Films that contain titanium, minimum direct gap, electron affinity, ionisation energy and surface energy

Below are the minimum direct gap, electron affinity, ionisation energy and surface energy of 11 films that contain titanium. All values were calculated with r2SCAN+rVV10, using the unnamed code.

```
crystal             crystal structure    film  minimum direct gap (eV)  electron affinity (eV)  ionisation energy (eV)  surface energy (J/m²)
MgTiO3(0001)                      R-3   4.6 Å                      3.9                   1.260                    5.19                  1.423
KLaTiO4(100)                   P4/nmm   9.5 Å                      3.0                   1.712                    4.69                  1.110
KLaTi2O6(100)                   I-42m   5.5 Å                      3.6                   1.790                    5.29                  1.139
Ti3Pb2O8(110)                    C2/m   5.3 Å                      3.1                   2.762                    5.84                  0.835
HfTiO4(100)                      C2/m   5.1 Å                      3.4                   3.035                    6.26                  1.319
ZrTiO4(100)                      Pmma   9.7 Å                      3.1                   4.059                    6.69                  1.097
TiNiGe(110)              half-Heusler  11.9 Å                      0.3                   4.066                    4.35                  2.642
TiO2(110)                    I4_1/amd   9.3 Å                      2.7                   4.340                    6.99                  1.597
Cs2TiBr3Cl3(11-20)                R3m   3.7 Å                      2.3                   4.488                    6.75                  0.202
ZrTi3O8(010)                     Cmmm  10.0 Å                      1.9                   5.473                    7.37                  1.188
TiGeO4(100)                      Cmmm   9.6 Å                      1.5                   6.272                    7.81                  1.111
```

In most cases, a crystal whose minimum direct gap is larger has a smaller electron affinity. HfTiO4(100) and KLaTiO4(100) run against this tendency. HfTiO4(100) has the larger minimum direct gap, 3.4 eV against 3.0 eV, but its electron affinity, 3.035 eV, is larger than the 1.712 eV of KLaTiO4(100). Cs2TiBr3Cl3(11-20) and TiNiGe(110) deviate too: the larger minimum direct gap belongs to Cs2TiBr3Cl3(11-20) (2.3 eV, against 0.3 eV for TiNiGe(110)), but so does the larger electron affinity (4.488 eV, against 4.066 eV). Highest value of electron affinity: TiGeO4(100), 6.272 eV. Lowest value: MgTiO3(0001), 1.260 eV.